## The substitution energy and distance to the site's neighbours of arsenic-doped crystals

For each of 10 arsenic-doped crystals, the table gives the substitution energy and distance to the site's neighbours, computed with LDA using the VASP 6.6.1 code.

| crystal | crystal structure | defect | substitution energy (eV) | mean distance to neighbours (Å) |
|---|---|---|---|---|
| InAg6Sn | P4/mmm | As-doped, +3% biaxial strain in the (001) plane, cell of 32 atoms | 0.4 | 2.9017 |
| CoNiSi4 | P4/nmm | As-doped, cell of 48 atoms | 0.9 | 2.3223 |
| WS2 | P6_3/mmc | As-doped, +3% biaxial strain in the (0001) plane, cell of 24 atoms | 1.9 | 2.5300 |
| Al5BP2N4 | P3m1 | As-doped, cell of 48 atoms | 0.7 | 2.0619 |
| Hg3Te2Se | P3m1 | As-doped, cell of 24 atoms | 0.9 | 2.5530 |
| Ge3Sn | Pmn2_1 | As-doped, cell of 32 atoms | 0.3 | 2.5240 |
| Si3Ge5 | P3m1 | As-doped, cell of 32 atoms | 0.4 | 2.4609 |
| Al2Ga2SbP3 | R3m | As-doped, cell of 32 atoms | -1.1 | 2.4141 |
| Sn2SeS3 | P3m1 | As-doped, cell of 24 atoms | 1.5 | 2.7065 |
| SiGe | P3m1 | As-doped, cell of 36 atoms | 0.5 | 2.4164 |

The distance to the site's neighbours and the substitution energy show no clear relation to each other here. No crystal in the table has a distance to the site's neighbours above that of As-doped InAg6Sn, which comes to 2.9017 Å, and none falls below that of As-doped Al5BP2N4, at 2.0619 Å. As-doped Al2Ga2SbP3 (2.4141 Å) and As-doped SiGe (2.4164 Å) are a near match in distance to the site's neighbours. In substitution energy, however, they stand well apart, at -1.1 eV and 0.5 eV. The 3 crystals that contain tin have a mean distance to the site's neighbours of 2.7107 Å, against 2.3941 Å for the rest. The defects here are neutral, and their energies refer to atoms exchanged with the pure elements.